## Computed band gap and volume per atom for crystals that contain antimony

What follows is a set of 9 crystals that contain antimony, with the band gap and volume per atom of each worked out by calculation with PBE+D3(BJ) in SIESTA. These results do not reveal whether each crystal can be produced in practice. A few of them exist only on paper.

| crystal | band gap (eV) | volume per atom (Å³) |
|---|---|---|
| In2SbP (P-4m2) | 0.000 | 30.39 |
| GaIn3Sb2As2 (Pmm2) | 0.000 | 30.68 |
| Ga2SbP (P-4m2) | 0.180 | 24.62 |
| In4SbAsP2 (P-42m) | 0.000 | 29.05 |
| Al2SbP (P-4m2) | 0.618 | 24.55 |
| K2Mg2BiSb (P4mm) | 0.967 | 31.70 |
| BSb (zinc blende) | 0.841 | 18.26 |
| SbBr3 (C2/m) | 2.144 | 33.46 |
| AlInBiSb (R3m) | 0.000 | 33.93 |

In this table, the volume per atom does not rise or fall in any consistent way with the band gap.